**Results for crystals of space group I4/mmm: maximum atomic spin moment and degree of spin polarisation near the Fermi level**

Listed below are 10 crystals of space group I4/mmm together with their maximum atomic spin moment and degree of spin polarisation near the Fermi level, as calculated with r2SCAN using GPAW. Before these calculations, all structures were relaxed with PBEsol. The column with the mean atomic mass is derived from the formula and not from any calculation.

| crystal | mean atomic mass (u) | max. spin moment of an atom (μB) | degree of spin polarisation (%) |
|---|---|---|---|
| Mn3N2 | 39 | 3.013 | 5.4 |
| CsFe2As2 | 79 | 1.496 | 8.7 |
| Co3N2 | 41 | 1.205 | 23.6 |
| Fe3N2 | 39 | 2.488 | 42.2 |
| TiAu2 | 147 | 0.358 | 45.6 |
| Ni2Au | 105 | 0.710 | 66.1 |
| Fe2CoPt | 91 | 2.982 | 69.7 |
| Fe2CoPd | 69 | 2.994 | 69.7 |
| Ni2Pt | 104 | 0.883 | 70.7 |
| Ni2Pd | 75 | 0.889 | 73.7 |

The maximum atomic spin moment ranges from 0.358 μB for TiAu2 to 3.013 μB for Mn3N2. Crystals with a larger maximum atomic spin moment tend to have a lower mean atomic mass. One counterexample is Fe2CoPt, whose maximum atomic spin moment of 2.982 μB is larger than that of Co3N2 (1.205 μB). Its mean atomic mass of 91 u is nevertheless higher than the 41 u found for Co3N2.